Formation energy, density and volume per atom across crystals of space group Cmcm

For 14 crystals of space group Cmcm, the formation energy, density and volume per atom were computed at the MACE-MPA-0+D3(BJ) level with MACE 0.3.16. The table gives the results.

| crystal | formation energy (eV/atom) | density (g/cm³) | volume per atom (Å³) |
|---|---|---|---|
| Y3TaO7 | −3.63 | 6.342 | 13.32 |
| CsAuO | −0.84 | 6.218 | 30.79 |
| NbAuSe2O7 | −1.30 | 5.897 | 14.33 |
| MgTi2O5 | −3.19 | 3.617 | 11.48 |
| CsCuO | −1.03 | 4.707 | 24.98 |
| KH2ClO | −1.61 | 1.692 | 18.17 |
| CaZrO3 | −3.47 | 4.477 | 13.30 |
| MgHf2O5 | −3.52 | 7.186 | 13.32 |
| CsAgO | −0.82 | 4.819 | 29.49 |
| SrZrO3 | −3.49 | 5.325 | 14.15 |
| Ga2O3 | −1.85 | 6.647 | 9.37 |
| LaAlO3 | −3.52 | 4.810 | 14.77 |
| Lu3NbO7 | −3.55 | 8.830 | 12.48 |
| AgAuS | 0.04 | 9.476 | 19.68 |

AgAuS reaches the highest formation energy in the table (0.04 eV/atom), while Y3TaO7 has the lowest (−3.63 eV/atom). Crystals with a higher formation energy mostly have a larger volume per atom as well. Ga2O3 and Y3TaO7 go against this tendency. Ga2O3 has the higher formation energy (−1.85 eV/atom against −3.63 eV/atom), yet its volume per atom, 9.37 Å³, is smaller than that of Y3TaO7, 13.32 Å³. A further exception is MgTi2O5: its formation energy of −3.19 eV/atom is higher than the −3.52 eV/atom of MgHf2O5, yet its volume per atom (11.48 Å³) is smaller than that of MgHf2O5 (13.32 Å³). Among the 3 crystals that contain gold, the formation energy averages −0.70 eV/atom. Outside this group the average is −2.70 eV/atom.